Worked example: effective electron mass, effective hole mass and band gap of crystals that contain cadmium

This table gives calculated values of effective electron mass, effective hole mass and band gap for 12 crystals that contain cadmium. The calculations were done with PBE in GPAW. The mean atomic mass is included for comparison. It follows from the formula rather than from the calculations.

```
crystal	structure	electron mass (mₑ)	hole mass (mₑ)	mean atomic mass (u)	band gap (eV)
ZnCdPb6Se8	P2/m	0.128	0.20	128.3	0.443
CdHgTeS	P2	0.178	0.55	118.2	0.441
ZnCd2Te3	Cm	0.059	0.15	112.2	0.605
CsYCdTe2Se	Cmcm	0.320	0.42	111.4	1.555
Cd2TeS	Cm	0.071	0.19	96.1	0.455
Cd5Se2S3	Cm	0.088	0.23	81.6	0.725
Zn2CdSe3	P3m1	0.075	0.21	80.0	0.711
Zr2CdHgS6	R32	0.425	0.84	68.8	0.900
Mg5Cd3Se3S5	Cm	0.189	0.58	53.5	1.787
ScInCdO4	Imma	0.263	2.47	48.0	1.850
Ca2ZnCdO4	Pm	0.337	1.38	40.2	1.505
CaCdC2O6	R-3	0.848	2.14	27.3	3.425
```

Of the crystals in the table, ScInCdO4 has the largest effective hole mass, at 2.47 mₑ, and ZnCd2Te3 has the smallest, at 0.15 mₑ. As a rule, crystals with a larger effective hole mass also have a larger effective electron mass, though there are exceptions. Compared with Zr2CdHgS6, ScInCdO4 has the larger effective hole mass (2.47 mₑ against 0.84 mₑ), yet its effective electron mass of 0.263 mₑ is smaller than the 0.425 mₑ of Zr2CdHgS6.